## Crystals of three elements: Grüneisen parameter and density

Listed below are 16 crystals of three elements with their Grüneisen parameter and density, all calculated in UPET with PET-OMAD-S.

\begin{tabular}{lrrr}
\hline
crystal & structure & Grüneisen parameter at 300 K & density (g/cm³) \\
\hline
ScInN2 & P3m1 & 0.6 & 5.4 \\
CdNi3C & Pm-3m & 1.9 & 9.0 \\
SiSn3O8 & Immm & 1.1 & 6.4 \\
Sc2TiB6 & R-3m & 1.2 & 4.0 \\
LiHF2 & R-3m & 1.6 & 2.3 \\
Al2CuAu & P2/m & 3.0 & 8.8 \\
Hf4C3N & Pm-3m & 1.7 & 13.2 \\
AlCoCu2 & P4/mmm & 1.8 & 7.8 \\
Al2BSb3 & P3m1 & 0.5 & 4.7 \\
Sc3InB & Pm-3m & 0.8 & 4.3 \\
Ca3Tl2Cd & P-3m1 & 1.6 & 6.5 \\
Ti2VB6 & R-3m & 1.3 & 4.8 \\
CdZnS2 & P3m1 & 0.6 & 4.6 \\
TaNb2B6 & R-3m & 1.9 & 8.8 \\
MgCuBi & half-Heusler & 2.0 & 7.8 \\
Sc4BiSb3 & Pm-3m & 1.6 & 6.3 \\
\hline
\end{tabular}

At 13.2 g/cm³, the density of Hf4C3N is the highest in the table. That of LiHF2, at 2.3 g/cm³, is the lowest. A higher density mostly goes with a larger Grüneisen parameter. ScInN2 runs against this: its density is higher than that of LiHF2 (5.4 g/cm³ against 2.3 g/cm³), yet its Grüneisen parameter is smaller (0.6 against 1.6).